For 9 sheets that contain selenium, GPAW 26.7.0 calculations at the LDA level give the ionisation energy and minimum direct gap shown below. The structures used here were relaxed with PBE in advance.

\begin{tabular}{lrr}
\hline
crystal & ionisation energy (eV) & minimum direct gap (eV) \\
\hline
Bi4Se3S3 & 6.33 & 1.1 \\
Hf3Se2S4 & 6.14 & 1.0 \\
ZrTeSe & 6.07 & 0.5 \\
Bi5SbSe9 & 6.06 & 0.9 \\
BiSb3Se6 & 5.85 & 0.9 \\
GaSe & 5.79 & 1.8 \\
Bi2Sb4Te3Se6 & 5.79 & 1.0 \\
SnBiSbSe4 & 5.78 & 0.8 \\
Sc2Sb2Te3SeS2 & 5.64 & 1.3 \\
\hline
\end{tabular}

Sorting by minimum direct gap leaves the ionisation energy without a clear pattern. Of all entries, GaSe has the largest minimum direct gap (1.8 eV) and ZrTeSe the smallest (0.5 eV).